## Crystals of space group R-3m that contain nickel: density, Fermi velocity, maximum atomic spin moment and degree of spin polarisation near the Fermi level

Below are 9 crystals of space group R-3m that contain nickel with their density, Fermi velocity, maximum atomic spin moment and degree of spin polarisation near the Fermi level. All values were calculated with PBEsol using the unnamed code.

<table>
<tr><th>crystal</th><th>density (g/cm³)</th><th>mean Fermi velocity (×10⁵ m/s)</th><th>max. spin moment of an atom (μB)</th><th>degree of spin polarisation (%)</th></tr>
<tr><td>NiPt</td><td>16.189</td><td>3.4</td><td>0.805</td><td>64.69</td></tr>
<tr><td>AlCoNi2</td><td>7.537</td><td>3.0</td><td>1.676</td><td>42.98</td></tr>
<tr><td>NiPd</td><td>10.783</td><td>2.9</td><td>0.836</td><td>76.28</td></tr>
<tr><td>NiAuO2</td><td>10.708</td><td>2.8</td><td>0.701</td><td>62.35</td></tr>
<tr><td>CrNi3</td><td>8.986</td><td>2.5</td><td>0.339</td><td>17.74</td></tr>
<tr><td>Ni</td><td>9.368</td><td>2.2</td><td>0.665</td><td>80.59</td></tr>
<tr><td>CoNiS2</td><td>5.158</td><td>2.2</td><td>0.531</td><td>38.65</td></tr>
<tr><td>NiCuO2</td><td>6.322</td><td>2.2</td><td>0.771</td><td>81.47</td></tr>
<tr><td>NaNiO2</td><td>4.859</td><td>1.4</td><td>0.739</td><td>99.72</td></tr>
</table>

Fermi velocity and density tend to rise together in this table. The tendency fails for AlCoNi2 and NiAuO2. Although AlCoNi2 has the higher Fermi velocity (3.0 ×10⁵ m/s against 2.8 ×10⁵ m/s), its density is lower (7.537 g/cm³ against 10.708 g/cm³). Density ranges from 4.859 g/cm³ for NaNiO2 to 16.189 g/cm³ for NiPt.